Here we look at 11 point defects in crystals that contain nitrogen. For each one, the distance to the site's neighbours and change in volume per atom were calculated with PET-OMAD-S, using UPET.

```json
[
  {"crystal": "HfMoN2", "crystal structure": "P-6m2", "defect": "11.1% V", "mean distance to neighbours (Å)": 2.1263, "change in volume (%)": -0.712},
  {"crystal": "TaNbVN3", "crystal structure": "Amm2", "defect": "6.67% C", "mean distance to neighbours (Å)": 2.1496, "change in volume (%)": 0.244},
  {"crystal": "TaNb4N5", "crystal structure": "P-6m2", "defect": "5% C", "mean distance to neighbours (Å)": 2.2137, "change in volume (%)": 0.246},
  {"crystal": "WN", "crystal structure": "WC type", "defect": "5.56% B", "mean distance to neighbours (Å)": 2.1938, "change in volume (%)": 0.394},
  {"crystal": "TaWN2", "crystal structure": "P-6m2", "defect": "O-doped, cell of 36 atoms", "mean distance to neighbours (Å)": 2.2521, "change in volume (%)": 0.418},
  {"crystal": "TaMoN2", "crystal structure": "P6_3/mmc", "defect": "25% O", "mean distance to neighbours (Å)": 2.3045, "change in volume (%)": 1.744},
  {"crystal": "Zr8N5", "crystal structure": "P-4m2", "defect": "12.5% Sn", "mean distance to neighbours (Å)": 2.3745, "change in volume (%)": 1.745},
  {"crystal": "Ga3AsN2", "crystal structure": "P3m1", "defect": "O-doped, cell of 24 atoms", "mean distance to neighbours (Å)": 2.1099, "change in volume (%)": 1.815},
  {"crystal": "ZrHfN2", "crystal structure": "P-6m2", "defect": "4.17% P", "mean distance to neighbours (Å)": 2.4240, "change in volume (%)": 2.234},
  {"crystal": "Sc5N4", "crystal structure": "R-3m", "defect": "6.25% P", "mean distance to neighbours (Å)": 2.4079, "change in volume (%)": 3.442},
  {"crystal": "ZrTi3NbN5", "crystal structure": "I4mm", "defect": "10% S", "mean distance to neighbours (Å)": 2.5798, "change in volume (%)": 11.936}
]
```

Broadly speaking, where the change in volume per atom is larger, the distance to the site's neighbours is larger as well. Not every pair follows this. The distance to the site's neighbours of O-doped Ga3AsN2 (2.1099 Å) is smaller than that of TaNb4N5 with 5% C (2.2137 Å), even though O-doped Ga3AsN2 has a larger change in volume per atom, 1.815 % against 0.246 %.